Table of density and volume per atom for crystals of two elements

Calculations with PBE, carried out in the unnamed plane-wave code, gave the density and volume per atom of 8 crystals of two elements shown in the table. The mean atomic mass was not calculated but followed directly from the formula of each crystal.

| crystal | mean atomic mass (u) | density (g/cm³) | volume per atom (Å³) |
|---|---|---|---|
| Pt3Te (P6_3/mmc) | 178 | 16.86 | 17.55 |
| CsH (CsCl type) | 67 | 3.88 | 28.62 |
| Ti2B (I4/mcm) | 36 | 4.64 | 12.70 |
| ScCd2 (rutile) | 90 | 4.84 | 30.86 |
| KF (I4/mmm) | 29 | 2.43 | 19.87 |
| ZnC2 (R-3m) | 30 | 3.98 | 12.45 |
| Hg3W (Im-3m) | 196 | 13.72 | 23.76 |
| TiB4 (P-6m2) | 18 | 3.27 | 9.26 |

On the whole, the mean atomic mass and the density rose together: crystals whose mean atomic mass was higher mostly also had a higher density. The trend was broken by CsH and Ti2B: although the mean atomic mass was higher for CsH (67 u) than for Ti2B (36 u), the density of CsH was lower, at 3.88 g/cm³ against 4.64 g/cm³.

Because density is mean atomic mass over volume per atom, the larger volume per atom of CsH (28.62 Å³, against 12.70 Å³ for Ti2B) makes it less dense than Ti2B despite its heavier atoms. Of the crystals in the table, Pt3Te had the highest density (16.86 g/cm³) and KF the lowest density (2.43 g/cm³).